# Calculated effective electron mass and minimum direct gap for crystals of four elements

Below you find the effective electron mass and minimum direct gap of 10 crystals of four elements. None of these values were measured. They were calculated with PBE+U in SIESTA 5.4.2. Keep in mind how the structures were prepared. They were relaxed earlier with r2SCAN. The column with the mean atomic mass needs no calculation. You can get it from the formula alone.

```
crystal    structure  electron mass (mₑ)  minimum direct gap (eV)  mean atomic mass (u)
SrTiAl2O6      I-42m                1.49                     1.87                  28.5
SrTiAl2O6     P4/mmm                0.97                     1.01                  28.5
TaNb2VO10         Pm                0.98                     1.49                  41.3
KScTi2O6        Pmm2                1.54                     3.58                  27.6
GaInCu2O4       P2/m                0.41                     0.78                  47.0
SrTiAl2O6        R32                1.22                     2.01                  28.5
SrHfAl2O6      I-42m                1.15                     3.29                  41.6
KScHf2O6        Pmm2                0.97                     3.87                  53.7
KScTi2O6        Amm2                1.17                     3.34                  27.6
SrHfAl2O6     P4/mmm                0.56                     2.78                  41.6
```

Now compare the effective electron mass with the mean atomic mass. Crystals with a larger effective electron mass mostly have a lower mean atomic mass. This is a tendency, not a strict rule. The trend has exceptions, and SrHfAl2O6 (I-42m) and SrTiAl2O6 (P4/mmm) are one example. SrHfAl2O6 (I-42m) has a larger effective electron mass than SrTiAl2O6 (P4/mmm) (1.15 mₑ versus 0.97 mₑ). Still, the mean atomic mass of SrHfAl2O6 (I-42m) is higher (41.6 u versus 28.5 u).

Keep one limit in mind. These calculations do not show whether all of these crystals can be made. Some are known only on paper.